**Table of crystals of three elements with their longitudinal speed of sound and estimated Vickers hardness**

Here are 8 crystals of three elements with their longitudinal speed of sound and estimated Vickers hardness. The values come from optB88-vdW calculations run in SIESTA 5.4.2.

| crystal | structure | longitudinal speed of sound (km/s) | estimated Vickers hardness (GPa) |
|---|---|---|---|
| Al3InN4 | P-43m | 8.2 | 14.5 |
| AlIn3N4 | P-43m | 5.9 | 8.9 |
| AlBP2 | R3m | 8.8 | 10.7 |
| SiGe2Sn | P-4m2 | 4.8 | 5.6 |
| In4Sb3P | P-43m | 3.6 | 3.0 |
| B2PN | P-4m2 | 12.6 | 31.4 |
| GaInSb2 | P-4m2 | 3.6 | 3.2 |
| Al4PN3 | Cm | 9.3 | 12.3 |

The estimated Vickers hardness ranges from 3.0 GPa for In4Sb3P up to 31.4 GPa for B2PN. Broadly, the crystals with a higher longitudinal speed of sound are the ones with a higher estimated Vickers hardness, though there are exceptions. One exception is AlBP2 compared with Al3InN4: the longitudinal speed of sound of AlBP2 is higher (8.8 km/s against 8.2 km/s), but its estimated Vickers hardness is lower, at 10.7 GPa against 14.5 GPa.